# Volume per atom and density of states near the Fermi level across crystals of space group C2/m

The table lists volume per atom and density of states near the Fermi level for 11 crystals of space group C2/m, calculated at the PBE level with Quantum ESPRESSO. Mean atomic masses are taken from the formulas rather than computed.

\begin{tabular}{lrrr}
\hline
crystal & mean atomic mass (u) & volume per atom (Å³) & DOS within 0.2 eV of the Fermi level (states/eV per atom) \\
\hline
Nb4SiCN2 & 55 & 13.639 & 0.4 \\
Nb2CN & 53 & 11.102 & 0.4 \\
TaNbN2 & 75 & 10.866 & 0.4 \\
Zr2Hf3 & 144 & 22.884 & 0.9 \\
BaPd2As2 & 100 & 21.887 & 0.5 \\
Hf3TiN4 & 80 & 11.270 & 0.4 \\
CrFeB8 & 19 & 7.359 & 0.1 \\
Ti3Te4 & 93 & 24.273 & 0.9 \\
AlAg & 67 & 16.961 & 0.4 \\
Ga2Pt3Sb2 & 138 & 20.470 & 0.4 \\
TaAl6W & 66 & 15.557 & 0.4 \\
\hline
\end{tabular}

Among these crystals, Ti3Te4 shows the largest volume per atom and CrFeB8 the smallest, with 24.273 Å³ and 7.359 Å³. Density of states near the Fermi level and volume per atom tend to increase together across the table. Crystals that contain nitrogen (4 in total) average 11.719 Å³ in volume per atom, the others 18.484 Å³.